Calculated transverse speed of sound and heat capacity at 300 K for crystals of two elements

The table below lists the transverse speed of sound and heat capacity at 300 K of 8 crystals of two elements, calculated with PET-OMAD-S in UPET 0.3.1. The mean atomic mass in the table is not a result of the calculations but follows directly from the formula.

```
crystal   structure  transverse speed of sound (km/s)  isobaric heat capacity at 300 K (J/(K·mol of atoms))  mean atomic mass (u)
ZrSi           Pnma                             3.966                                                 22.29                    60
CuPd3    Cu3Au type                             2.049                                                 24.36                    96
PdSb2          Pa-3                             1.993                                                 24.40                   117
Ta3Mo         Fm-3m                             1.488                                                 24.39                   160
SnC        wurtzite                             3.357                                                 18.63                    65
SrTe      rock salt                             2.028                                                 24.85                   108
SiSn           P3m1                             2.471                                                 22.49                    73
CuRh         P4/mmm                             2.551                                                 24.57                    83
```

The lowest heat capacity at 300 K is obtained for SnC (18.63 J/(K·mol of atoms)) and the highest heat capacity at 300 K for SrTe (24.85 J/(K·mol of atoms)). A higher mean atomic mass mostly goes together with a higher heat capacity at 300 K in this table. An exception is found for Ta3Mo and SrTe: Ta3Mo has the higher mean atomic mass of the two (160 u against 108 u), yet its heat capacity at 300 K is lower (24.39 J/(K·mol of atoms) against 24.85 J/(K·mol of atoms)).